## Calculated formation energies of crystals that contain hafnium

The table lists the formation energies of 19 crystals that contain hafnium, which we calculate with PBE+D3(BJ) in GPAW. The column of mean atomic masses needs no calculation, since the formula fixes it.

\begin{tabular}{lrrr}
\hline
crystal & structure & mean atomic mass (u) & formation energy (eV/atom) \\
\hline
ZrHfNbTe6 & P3m1 & 125 & -0.6951 \\
HfSnTeSe3 & Cm & 110 & -0.7151 \\
Zr2HfTaTe8 & P2/m & 130 & -0.7209 \\
HfTaW2Se8 & P-6m2 & 113 & -0.7278 \\
HfPtSe4 & P2/m & 115 & -0.7576 \\
Zr2HfTiTe8 & P2/m & 119 & -0.8201 \\
HfV4Se5S5 & P3m1 & 62 & -0.9021 \\
Hf3Ta2Te2Se8 & P3m1 & 119 & -0.9774 \\
LiHf2CuSe5 & Cmcm & 91 & -1.1314 \\
HfSe2 & P6\_3/mmc & 112 & -1.1598 \\
ZrHf3Te2Se6 & Pm & 113 & -1.2051 \\
HfTi2WS8 & P-6m2 & 60 & -1.2086 \\
ZrHfTeSe3 & Pm & 106 & -1.2155 \\
Zr3HfSe7S & P3m1 & 86 & -1.3904 \\
HfSb2H2O6 & P-3m1 & 47 & -1.3932 \\
Hf5Te2Se2S6 & Cm & 100 & -1.4379 \\
ZrHf4Ti3S16 & P-3m1 & 61 & -1.5719 \\
Hf2TiS6 & P-3m1 & 66 & -1.5891 \\
HfTiBr6Cl2 & P2 & 78 & -1.5967 \\
\hline
\end{tabular}

Crystals with a higher formation energy mostly have a higher mean atomic mass as well. HfV4Se5S5 and ZrHfTeSe3 go against this tendency: HfV4Se5S5 has the higher formation energy (-0.9021 eV/atom against -1.2155 eV/atom), yet its mean atomic mass is lower, 62 u against 106 u. HfTi2WS8 and ZrHfTeSe3 have nearly the same formation energy (-1.2086 eV/atom and -1.2155 eV/atom), but clearly different values of mean atomic mass: 60 u and 106 u.